I have now computed distance to the site's neighbours and change in volume per atom for 14 point defects in crystals that contain carbon with SevenNet-0, running SevenNet, and the results are collected in the following table.

| crystal | crystal structure | defect | mean distance to neighbours (Å) | change in volume (%) |
|---|---|---|---|---|
| Nb2SnC | P6_3/mmc | Pb-doped, cell of 32 atoms | 3.16 | 0.43 |
| TiTa3C4 | C2/m | 25% S | 2.52 | 11.37 |
| Zr2Hf2CN3 | R3m | S-doped, cell of 32 atoms | 2.48 | 2.50 |
| Zr3CN2 | I4/mmm | 25% O | 2.35 | −0.40 |
| ZrNbCN | P4/mmm | B-doped, +3.6% biaxial strain in the (001) plane, cell of 32 atoms | 2.34 | 0.48 |
| HfMoC | P3m1 | Zr-doped, cell of 27 atoms | 2.30 | 0.22 |
| Al4CO4 | Cmc2_1 | 3.12% Pb | 2.30 | 1.24 |
| Ta6NbC7 | Immm | 8.33% Hf | 2.28 | 0.63 |
| MoSiC2 | P3m1 | 4.17% P | 2.26 | 2.31 |
| ZrTaC2 | R-3m | 6.25% W | 2.25 | −0.16 |
| SiSnC2 | P3m1 | 25% Ga | 2.08 | 2.87 |
| TaSiC2 | P3m1 | 16.7% V | 1.95 | −2.01 |
| Si3SnC4 | P3m1 | 6.25% N | 1.95 | −0.33 |
| Si7C5 | P3m1 | 5% H | 1.10 | 1.56 |

The values of change in volume per atom do not follow the distance to the site's neighbours in any obvious way. The distance to the site's neighbours of TiTa3C4 with 25% S, 2.52 Å, is close to that of S-doped Zr2Hf2CN3, 2.48 Å. The change in volume per atom is not, since I get 11.37 % and 2.50 %.